The table below gives electron affinity, band gap and ionisation energy for 10 films that contain germanium, calculated with PBEsol using GPAW.

| crystal | crystal structure | film | electron affinity (eV) | band gap (eV) | ionisation energy (eV) |
|---|---|---|---|---|---|
| Cu2GeSe2S(100) | Cmc2_1 | 17.3 Å | 4.45 | 0.3 | 4.77 |
| GeSn3C2(11-20) | P3m1 | 3.8 Å | 4.20 | 0.6 | 4.82 |
| GeSnPb3C3(11-20) | P3m1 | 3.9 Å | 4.08 | 0.7 | 4.78 |
| GeS2(110) | I-42d | 7.9 Å | 4.68 | 1.9 | 6.61 |
| GeO2(101) | rutile | 4.8 Å | 5.47 | 3.5 | 8.96 |
| Si3Ge(110) | Pmma | 4.1 Å, H-capped | 3.14 | 2.6 | 5.70 |
| SiGeSn(100) | Ima2 | 4.1 Å, H-capped | 3.13 | 1.8 | 4.90 |
| GeSn(100) | Pmma | 8.6 Å, H-capped | 3.81 | 0.6 | 4.43 |
| MgGeSe3(11-20) | R3c | 6.6 Å | 4.66 | 1.2 | 5.88 |
| Si6GeC(010) | Cm | 3.7 Å | 4.41 | 0.7 | 5.11 |

Across the table, a higher ionisation energy tends to go with a larger band gap. Compare Cu2GeSe2S(100) with GeSn(100). Although Cu2GeSe2S(100) has the higher ionisation energy (4.77 eV, against 4.43 eV), its band gap of 0.3 eV is smaller than the 0.6 eV of GeSn(100).